## Table of maximum atomic spin moments for crystals of space group P6/mmm

The values below are calculated, not measured. They give the maximum atomic spin moments of 6 crystals of space group P6/mmm, from PBEsol runs in FLEUR. The mean atomic mass needs no calculation. The formula fixes it.

```json
[
  {"crystal": "YCo5", "mean atomic mass (u)": 64, "max. spin moment of an atom (μB)": 1.512},
  {"crystal": "EuGa2", "mean atomic mass (u)": 97, "max. spin moment of an atom (μB)": 6.670},
  {"crystal": "GdNi5", "mean atomic mass (u)": 75, "max. spin moment of an atom (μB)": 6.901},
  {"crystal": "LaCo5", "mean atomic mass (u)": 72, "max. spin moment of an atom (μB)": 1.497},
  {"crystal": "ScCo5", "mean atomic mass (u)": 57, "max. spin moment of an atom (μB)": 1.517},
  {"crystal": "Mg2CrB6", "mean atomic mass (u)": 18, "max. spin moment of an atom (μB)": 1.215}
]
```

In most cases, a crystal with a larger maximum atomic spin moment also has a higher mean atomic mass. This is a tendency, not a law. Compare ScCo5 and LaCo5: maximum atomic spin moment 1.517 μB and 1.497 μB, mean atomic mass 57 u and 72 u. Here the crystal with the larger maximum atomic spin moment has the lower mean atomic mass, against the trend. The maximum atomic spin moment averages 1.509 μB over the 3 crystals that contain cobalt. Over the other crystals it averages 4.929 μB. The maximum atomic spin moment decreases steadily along ScCo5 1.517 μB, YCo5 1.512 μB, LaCo5 1.497 μB. Here one element goes down a group of the periodic table.